The following table summarises the maximum zone-centre phonon frequency without LO shift and maximum atomic spin moment of 10 crystals that contain nickel, each calculated with PBEsol as implemented in Quantum ESPRESSO.

| crystal | structure | max. phonon at Γ, no LO shift (cm⁻¹) | max. spin moment of an atom (μB) |
|---|---|---|---|
| MnNi2Sb | Heusler | 204 | 3.45 |
| CoNiRu2 | Pmmm | 248 | 1.03 |
| Ni2Pd | I4/mmm | 264 | 0.78 |
| Ni2Pt | I4/mmm | 265 | 0.73 |
| Ni3Pd | P6_3/mmc | 281 | 0.75 |
| FeNi3 | Cu3Au type | 289 | 2.86 |
| FeNi2 | I4/mmm | 298 | 2.60 |
| MnNi3 | Cu3Au type | 302 | 2.99 |
| AlNi3 | Cu3Au type | 345 | 0.26 |
| NiSb2O6 | P-31m | 628 | 1.61 |

No clear trend links the maximum atomic spin moment to the maximum zone-centre phonon frequency without LO shift in this table.